This table holds band gaps of 10 crystals that contain hafnium. None of it is measured. I calculated everything with SCAN in VASP. Before computing the values, I relaxed the structures with HSE06. Unlike the other columns, the mean atomic mass needs no calculation. The formula gives it.

```
crystal	band gap (eV)	mean atomic mass (u)
Zr2HfTiO8 (Cmm2)	3.1	44.73
HfPb2Se4 (I4/mmm)	0.6	129.82
Zr2HfTiS4O4 (C2)	0.9	50.09
Zr2HfTiS6O2 (C2)	1.1	52.76
Zr2HfTiO8 (C222)	3.5	44.73
HfSiO4 (F-43m)	5.3	45.10
Zr2HfTiS8 (C222)	0.4	55.44
Ba2HfSe4 (I4/mmm)	0.8	109.86
BaHfAl2O6 (R32)	3.6	46.58
Zr2HfTiS2O6 (C2)	1.6	47.41
```

Where the band gap is larger, the mean atomic mass is mostly lower. BaHfAl2O6 and Zr2HfTiO8 (Cmm2) go against this. BaHfAl2O6 has the larger band gap (3.6 eV against 3.1 eV), yet its mean atomic mass is higher: 46.58 u against 44.73 u. Of all entries, HfSiO4 has the largest band gap (5.3 eV) and Zr2HfTiS8 the smallest (0.4 eV).